### Calculated elastic constant C44 and band gap of crystals of space group P-3m1

Calculated values of the elastic constant C44 and band gap are reported for 7 crystals of space group P-3m1. GPAW 26.7.0 was used throughout, with PBEsol as the method.

| crystal | C44 (GPa) | band gap (eV) |
|---|---|---|
| NbMo2 | 124 | 0.00 |
| Cs2NaBr3 | 11 | 3.99 |
| SnPb2Se3 | 49 | 0.00 |
| LiCrS2 | 36 | 0.44 |
| BaSnP2O8 | 36 | 3.44 |
| InAuPd2 | 57 | 0.00 |
| Cs2NaI3 | 9 | 3.59 |

A tendency for the elastic constant C44 to be lower in crystals whose band gap is larger can be seen in the table. An exception is found for Cs2NaBr3 and Cs2NaI3. The band gap of Cs2NaBr3 is larger (3.99 eV against 3.59 eV), yet its elastic constant C44 is higher (11 GPa against 9 GPa). The band gaps obtained with PBEsol are usually underestimated relative to measurement.